**Values of density and mean nearest-neighbour distance in crystals that contain aluminium**

The density and mean nearest-neighbour distance in this table rest on calculations with PBE in GPAW and cover 14 crystals that contain aluminium. Calculations with PBE usually overestimate volumes slightly. The densities are then slightly too low.

```
crystal	structure	density (g/cm³)	mean nearest-neighbour distance (Å)
AlGaW4C2	P-6m2	13.23	2.2924
Al6AsP5	P-4m2	2.54	2.3975
Li2AlGaGe2	F-43m	3.85	2.6081
AlCoNi	P3m1	6.71	2.4936
AlInBiP	R3m	5.37	2.5311
ScTaAl2Si2	C2	5.61	2.6955
AlIn2N3	Cmc2_1	5.91	2.0385
InAlSb2	Cm	6.20	2.8555
AlGaIn2Sb4	P-42m	5.12	2.7465
AlGa3P2N2	P3m1	4.20	2.1052
Ta3Al2C5	C2/m	10.18	2.1785
MnAl	CsCl type	5.31	2.5529
AlTl2	I4/mmm	8.98	3.1944
Ti2NbAlC2	P3m1	5.09	2.2521
```

Knowing the density of a crystal here says little about its mean nearest-neighbour distance. Of all entries, AlTl2 has the largest mean nearest-neighbour distance (3.1944 Å) and AlIn2N3 the smallest mean nearest-neighbour distance (2.0385 Å).